For 10 crystals of space group P3m1 that contain nitrogen, the table gives the lattice parameter a and density that GPAW yields at the WC level.

```
crystal  a (Å)  density (g/cm³)
GaInN2    3.37             6.50
InBN2     3.04             6.15
YScGaN3   3.23             5.86
InSiCN    3.25             5.59
GaBN2     2.90             5.10
MgSnN2    3.42             5.07
GaSiCN    3.14             4.68
ScInPN    3.79             4.45
AlBN2     2.85             3.31
AlSiCN    3.10             3.21
```

The density reaches its maximum for GaInN2 (6.50 g/cm³) and its minimum for AlSiCN (3.21 g/cm³). We find no clear link between the density and the lattice parameter a in this set. The series AlSiCN 3.21 g/cm³, GaSiCN 4.68 g/cm³, InSiCN 5.59 g/cm³ shows a steady rise in the density as the element changes down its group.